The densities of 10 crystals of the WC type were computed in VASP at the PBEsol level and are listed here. The mean atomic mass is listed for reference. It was not computed. It is fixed by the formula.

```
crystal  density (g/cm³)  mean atomic mass (u)
BaS                  4.4                  84.7
SrO                  5.2                  51.8
CoO                  7.0                  37.5
MoP                  7.4                  63.5
PbS                  7.7                 119.6
BiP                  8.2                 120.0
AgRh                11.7                 105.4
RuTc                12.1                  99.0
TaN                 15.2                  97.5
AgPt                16.1                 151.5
```

In this set, AgPt has the highest density: 16.1 g/cm³. BaS lies at the other end, with 4.4 g/cm³. The mean atomic mass and the density tend to rise together in this table. A crystal with a higher mean atomic mass will most often have a higher density. A few may break the pattern. Here is a case that breaks the rule. PbS has a mean atomic mass of 119.6 u, TaN one of 97.5 u. So the mean atomic mass is higher for PbS. Its density is 7.7 g/cm³, though, and that is lower than 15.2 g/cm³ for TaN. Why is PbS the less dense one? Its atoms are heavier, so mass does not explain it. The volume does. Each atom of PbS occupies 25.83 Å³, against 10.65 Å³ in TaN.